The table below gives the work function and density of states near the Fermi level of 19 films with (100) faces that contain oxygen. All values were obtained from PBE calculations carried out in VASP. The structures were not relaxed in this step but had already been optimised with PBEsol.

| crystal | crystal structure | film | work function (eV) | DOS within 0.2 eV of the Fermi level (states/eV per atom) |
|---|---|---|---|---|
| Ca5B2C3O5(100) | – | 9 Å, B at the surface | 2.6 | 0.474 |
| CaCO(100) | – | 9 Å, C at the surface | 2.6 | 0.550 |
| TiNbO4(100) | I-4m2 | 7.8 Å | 3.8 | 0.188 |
| TaNbVWO8(100) | Imm2 | 10.0 Å | 3.9 | 0.471 |
| Ca5Ge2C3O5(100) | – | 9 Å, Ge at the surface | 4.0 | 0.476 |
| Ca5Si2C3O5(100) | – | 9 Å, Si at the surface | 4.1 | 0.550 |
| Sb2PClO(100) | P4/nmm | 5.8 Å | 4.3 | 0.188 |
| TaWO4(100) | Cmmm | 14.0 Å | 4.4 | 0.463 |
| TiWO4(100) | Cmmm | 13.3 Å | 4.8 | 0.497 |
| V5Se2O8(100) | – | 11 Å, Se at the surface | 5.1 | 0.456 |
| Cr2SeO3(100) | – | 9 Å, Se at the surface | 5.3 | 0.412 |
| WSiO4(100) | Cmmm | 9.5 Å | 5.3 | 0.115 |
| Ge5Te2O8(100) | – | 11 Å, Te at the surface | 5.4 | 0.216 |
| Cr2SO3(100) | – | 9 Å, S at the surface | 5.7 | 0.353 |
| VO2(100) | rutile | 11.3 Å | 5.7 | 0.443 |
| V5S2O8(100) | – | 11 Å, S at the surface | 5.8 | 0.454 |
| CrO2(100) | – | 9 Å, O at the surface | 6.0 | 0.367 |
| IrO2(100) | rutile | 6.7 Å | 6.2 | 0.784 |
| RhO2(100) | rutile | 4.5 Å | 6.2 | 1.064 |

The data show no consistent trend linking the density of states near the Fermi level to the work function. The mean work function is 3.3 eV for the 4 crystals that contain calcium and 5.2 eV for those that do not.